## Poisson's ratio, longitudinal speed of sound and bulk modulus of crystals of space group Pmm2

The table lists the Poisson's ratio, longitudinal speed of sound and bulk modulus of 15 crystals of space group Pmm2, calculated with MACE-MPA-0 in MACE 0.3.16.

```
crystal,Poisson's ratio,longitudinal speed of sound (km/s),bulk modulus (GPa)
VWC2,0.30,7.701,398
CoNiPt2,0.34,4.688,231
TaNb3Sb4,0.30,5.112,148
SrHf2SnO6,0.30,5.456,138
BaZr2PbO6,0.30,5.759,137
ZrTi2VSi8,0.21,7.664,132
CuAu2Pd3Sn2,0.42,3.396,115
Co2AgSn,0.35,3.855,98
TiSnPb2O6,0.30,3.933,73
Ag5PdSn2,0.38,3.178,72
TaZn2SbAs4,0.40,3.688,63
GaIn3As4,0.32,3.992,54
Al2GaIn3Sb3As3,0.31,4.020,50
SiGe2Pb,0.32,3.550,49
Mg3CdTe3S,0.34,3.854,39
```

Crystals with a higher bulk modulus mostly have a higher longitudinal speed of sound. One exception: CuAu2Pd3Sn2 has a higher bulk modulus than Al2GaIn3Sb3As3 (115 GPa against 50 GPa), while its longitudinal speed of sound is lower (3.396 km/s against 4.020 km/s). Likewise, CoNiPt2 has a higher bulk modulus than ZrTi2VSi8 (231 GPa against 132 GPa), while its longitudinal speed of sound is lower: 4.688 km/s against 7.664 km/s. VWC2 has the highest bulk modulus in the table (398 GPa), and Mg3CdTe3S has the lowest (39 GPa).